## Computed minimum optical phonon frequency, elastic constant C11 and maximum zone-centre phonon frequency without LO shift across crystals that contain carbon

Each of the 12 crystals that contain carbon in the table was calculated with SevenNet-l3i5 in SevenNet 0.13.0, and the columns give the resulting minimum optical phonon frequency, elastic constant C11 and maximum zone-centre phonon frequency without LO shift.

```
crystal    structure  min. optical phonon at Γ (cm⁻¹)  C11 (GPa)  max. phonon at Γ, no LO shift (cm⁻¹)
TaSiC2         P-4m2                            195.8     304.63                                   724
HfVCN           P3m1                            180.5     442.97                                   821
HfTiSiC          R3m                            157.9     267.62                                   569
SrMg2CO         P3m1                            127.1     132.43                                   555
ZrHfCO          P3m1                            124.1     321.41                                   651
Nb2CO           R-3m                            108.7     249.59                                   678
Si7GeC8          R3m                             81.9     389.04                                   881
TiCrCN           R3m                             70.8     174.25                                   647
Ca3TiAs2C      P-6m2                             66.0      76.04                                   476
MoSi2C3         P3m1                             27.7     338.56                                   858
LiAuB2C2       P-3m1                             22.7     481.17                                  1091
TiMoCN        P4/mmm                            -30.3     441.12                                   612
```

The highest maximum zone-centre phonon frequency without LO shift in the table belongs to LiAuB2C2 (1091 cm⁻¹), the lowest to Ca3TiAs2C (476 cm⁻¹). The maximum zone-centre phonon frequency without LO shift generally follows the elastic constant C11: a higher elastic constant C11 mostly comes with a higher maximum zone-centre phonon frequency without LO shift.

Compare TiMoCN and TaSiC2: the elastic constant C11 is 441.12 GPa for TiMoCN and 304.63 GPa for TaSiC2, yet the maximum zone-centre phonon frequency without LO shift of TiMoCN, 612 cm⁻¹, is lower than that of TaSiC2, 724 cm⁻¹. Another counterexample is found in HfVCN and Si7GeC8. With 442.97 GPa, HfVCN has a higher elastic constant C11 than Si7GeC8 with 389.04 GPa, while its maximum zone-centre phonon frequency without LO shift (821 cm⁻¹) is lower than that of Si7GeC8 (881 cm⁻¹). Averaged over the 4 crystals that contain titanium, the maximum zone-centre phonon frequency without LO shift is 576 cm⁻¹, compared with 782 cm⁻¹ for the rest. Imaginary frequencies are reported here as negative values. A structure with at least one of them is not stable in the form that was calculated.